The birefringence and transverse speed of sound given here for 12 crystals of space group P-4m2 are calculated values (PBEsol, Quantum ESPRESSO).

| crystal | birefringence, extraordinary less ordinary index | transverse speed of sound (km/s) |
|---|---|---|
| GaAl3N4 | −0.001 | 5.368 |
| ScAl5N6 | 0.010 | 5.068 |
| GaAlN2 | −0.007 | 4.848 |
| SiSnC2 | 0.043 | 4.714 |
| ScAlN2 | 0.036 | 4.163 |
| Be2SeS | 0.000 | 4.147 |
| ScAl2Ga3N6 | 0.004 | 4.076 |
| ScAlGa2N4 | 0.012 | 3.869 |
| ZnBeS2 | 0.026 | 3.662 |
| YAlN2 | 0.082 | 2.964 |
| MgZnS2 | −0.033 | 2.790 |
| Mg2SeS | 0.002 | 2.453 |

The data give no indication of a systematic dependence of the birefringence on the transverse speed of sound. The highest birefringence in the table is found for YAlN2, with 0.082. The lowest birefringence is that of MgZnS2, with -0.033.